# Crystals that contain scandium and their calculated formation energy and density of states at the Fermi level

For 9 crystals that contain scandium, the formation energy and density of states at the Fermi level listed here were obtained from calculations with PBEsol, carried out in the unnamed plane-wave code. Unlike the other columns, the mean atomic mass requires no calculation, being fixed by the formula.

```
crystal,formation energy (eV/atom),DOS at the Fermi level (states/eV per atom),mean atomic mass (u)
Sc2NbPbO6 (R32),-2.531,0.6,49
ScTiN2 (P4/mmm),-1.976,0.3,30
SrScC4 (C2/m),-0.007,0.2,30
BaSc2NbO6 (R32),-2.918,0.6,42
La2ScTiO6 (P4/mmm),-3.340,0.4,47
ScN (rock salt),-2.074,0.0,29
MgSc2NbO6 (R32),-2.878,0.4,30
ScTaRu2 (Heusler),-0.597,0.1,107
ScNbC2 (R-3m),-0.693,0.2,40
```

Crystals with a higher density of states at the Fermi level tend, on the whole, to have a lower formation energy. An exception is found in SrScC4 and ScN. The density of states at the Fermi level of SrScC4 is higher (0.2 states/eV per atom against 0.0 states/eV per atom), but its formation energy, at -0.007 eV/atom, is higher than that of ScN, at -2.074 eV/atom.

An additional case of this kind is given by Sc2NbPbO6 and La2ScTiO6, for which the higher density of states at the Fermi level belongs to Sc2NbPbO6 (0.6 states/eV per atom, compared with 0.4 states/eV per atom for La2ScTiO6), whereas the formation energy of Sc2NbPbO6 is higher (-2.531 eV/atom, compared with -3.340 eV/atom). Of the crystals listed, 4 contain oxygen. Their mean density of states at the Fermi level is 0.5 states/eV per atom, compared with 0.2 states/eV per atom for the others.

The present calculations say nothing about whether each of these crystals can be made, and a number of them remain hypothetical.